Calculated surface energy, band gap and electron affinity of films that contain phosphorus

We consider 8 films that contain phosphorus. Their surface energy, band gap and electron affinity, given in the table, are results of PBEsol calculations carried out in VASP.

| crystal | crystal structure | film | surface energy (J/m²) | band gap (eV) | electron affinity (eV) |
|---|---|---|---|---|---|
| Al2SbP(11-20) | P3m1 | 6.1 Å | 0.629 | 0.46 | 4.6 |
| Ba2PCl(11-20) | R-3m | 4.6 Å | 0.512 | 1.36 | 1.6 |
| Al3Ga2As3P2(11-20) | R3m | 4.0 Å | 0.663 | 1.80 | 3.8 |
| In2AsP(11-20) | R3m | 8.4 Å | 0.586 | 1.05 | 4.0 |
| Al4GaP5(11-20) | R3m | 7.7 Å | 0.955 | 1.25 | 4.4 |
| GaP(11-20) | wurtzite | 15.3 Å | 0.786 | 1.31 | 4.0 |
| AgPS3(010) | C2/m | 6.7 Å | 0.196 | 1.83 | 3.9 |
| AlIn2SbP2(100) | Imm2 | 10.5 Å | 0.590 | 0.63 | 4.3 |

Of the crystals in the table, Al2SbP(11-20) has the largest electron affinity, at 4.6 eV, and Ba2PCl(11-20) the smallest, at 1.6 eV. In most cases, the crystals whose band gap is larger are those whose electron affinity is smaller. The tendency does not hold in every case. Compare AgPS3(010) and Ba2PCl(11-20): the former has the larger band gap (1.83 eV against 1.36 eV), but its electron affinity is larger (3.9 eV against 1.6 eV). For the 4 crystals that contain aluminium, the mean electron affinity amounts to 4.3 eV, compared with 3.4 eV for the remainder of the table.